Crystals of space group P-3m1 that contain palladium compared by density and lattice parameter a

This entry covers 11 crystals of space group P-3m1 that contain palladium. Their density and lattice parameter a come from PBEsol calculations run in SIESTA. The mean atomic mass needs no calculation, since the formula alone fixes it.

```
crystal	mean atomic mass (u)	density (g/cm³)	a (Å)
Ba2NaLiPd2H6	43.6	4.864	5.881
Al3Pd2	58.8	6.151	4.208
Ni3PdSi2	56.4	8.138	3.926
CuPdSn2	101.8	8.820	4.106
CoPdSn2	100.7	9.155	3.965
CuPd5Sn6	109.0	9.160	4.092
In3Pd2	111.5	9.350	4.541
Ni6Cu2PdSn3	78.5	9.965	4.191
NiPdBi2	145.8	11.605	4.227
Au3Pd4Sn2	139.3	11.714	4.033
In2Au2Pd	146.0	12.024	4.537
```

In this table, the lattice parameter a and the mean atomic mass show no clear relation. For the 5 crystals that contain tin, the mean lattice parameter a is 4.077 Å, while the other crystals average 4.553 Å. Of all the crystals listed, Ba2NaLiPd2H6 comes out with the largest lattice parameter a (5.881 Å), while Ni3PdSi2 has the smallest (3.926 Å).